The table lists the formation energy and volume per atom of 6 crystals that contain germanium, calculated with PBE in the unnamed code.

| crystal | formation energy (eV/atom) | volume per atom (Å³) |
|---|---|---|
| Ta2SiGe4Pb (P-42m) | 0.6570 | 26.71 |
| GeSb2Se4 (R-3m) | −0.0242 | 24.94 |
| GeSn2C (Cm) | 0.5820 | 22.47 |
| Pt2SiGe (Pmc2_1) | −0.5520 | 16.16 |
| Zr3Ge3N8 (R3) | −0.5630 | 13.78 |
| Hf2SiGeO8 (Cmmm) | −2.6426 | 10.86 |

The data showed a general tendency for the formation energy to be higher where the volume per atom was larger. Against this tendency, the volume per atom of GeSb2Se4 (24.94 Å³) exceeded that of GeSn2C (22.47 Å³), while the formation energy of GeSb2Se4, at −0.0242 eV/atom, was lower than that of GeSn2C, at 0.5820 eV/atom. The calculations placed Ta2SiGe4Pb at the top of the range in volume per atom, with 26.71 Å³, and Hf2SiGeO8 at the bottom, with 10.86 Å³.